This section reports calculated values of the minimum direct gap and formation energy for 13 crystals of space group Amm2. All calculations were carried out in VASP at the PBEsol level. Calculations of this kind do not show whether all of these crystals can be made. Some of them exist only on paper.

\begin{tabular}{lrr}
\hline
crystal & minimum direct gap (eV) & formation energy (eV/atom) \\
\hline
Ag2IBr & 0.89 & -0.275 \\
Ta3VS10 & 0.34 & -0.544 \\
Tl2ICl & 1.60 & -0.816 \\
Zr2HfTiSe8 & 0.52 & -1.140 \\
ZrHf3S8 & 0.68 & -1.377 \\
TlSn2SbO6 & 1.30 & -1.400 \\
ZrGe2SnO6 & 1.59 & -1.809 \\
NaLaSn2O6 & 2.18 & -2.189 \\
K2TaVO6 & 2.33 & -2.540 \\
TaNb2VO10 & 1.91 & -2.608 \\
ZrHfTi2O8 & 2.42 & -3.271 \\
KLaZr2O6 & 3.46 & -3.305 \\
Ba3ZrTi2O9 & 2.88 & -3.309 \\
\hline
\end{tabular}

- Among the entries, KLaZr2O6 has the largest minimum direct gap, at 3.46 eV, and Ta3VS10 has the smallest minimum direct gap, at 0.34 eV.
- Crystals with a larger minimum direct gap tend to have a lower formation energy, although the relation is not strict.
- Against this tendency, Ag2IBr has a larger minimum direct gap than Zr2HfTiSe8 (0.89 eV and 0.52 eV) but a higher formation energy (−0.275 eV/atom and −1.140 eV/atom).
- A comparison of group means shows that the 8 crystals that contain oxygen average 2.26 eV in minimum direct gap, and the others 0.81 eV.